### Computed effective electron mass, effective hole mass and band gap for crystals that contain zinc

I calculated the effective electron mass, effective hole mass and band gap of 11 crystals that contain zinc with LDA in FLEUR MaX-R8.1 and list the results in the table below. Before these calculations, I relaxed the crystal structures with a different method, PBEsol.

| crystal | structure | electron mass (mₑ) | hole mass (mₑ) | band gap (eV) |
|---|---|---|---|---|
| Ca2ZnN2 | I4/mmm | 1.249 | 0.8 | 0.65 |
| LiZnAlF6 | P312 | 0.569 | 2.0 | 5.60 |
| ZnSiN2 | R-3m | 0.426 | 0.7 | 2.18 |
| ZnBeS2 | R3m | 0.398 | 0.5 | 2.64 |
| Mg5ZnSe6 | P4/mmm | 0.300 | 0.5 | 0.45 |
| MgZnO2 | R-3m | 0.273 | 1.1 | 2.61 |
| ZnAl2Ga2CdO8 | Imm2 | 0.271 | 1.0 | 2.53 |
| MgZn2CdS4 | P3m1 | 0.165 | 0.5 | 1.48 |
| MgZnSe2 | P3m1 | 0.120 | 0.3 | 1.46 |
| ZnCdSe2 | P-4m2 | 0.057 | 0.1 | 0.59 |
| Na2MgZnAs2 | P-4m2 | 0.055 | 0.1 | 0.41 |

In terms of band gap, LiZnAlF6 (5.60 eV) and Na2MgZnAs2 (0.41 eV) mark the two ends of the set. I observe a tendency for the band gap to increase along with the effective hole mass, with some exceptions. An exception is found for Ca2ZnN2 and ZnBeS2: the effective hole mass of Ca2ZnN2 is larger (0.8 mₑ against 0.5 mₑ), yet its band gap is smaller (0.65 eV against 2.64 eV). I find a mean band gap of 0.83 eV for the 3 crystals that contain selenium, and of 2.26 eV for all others.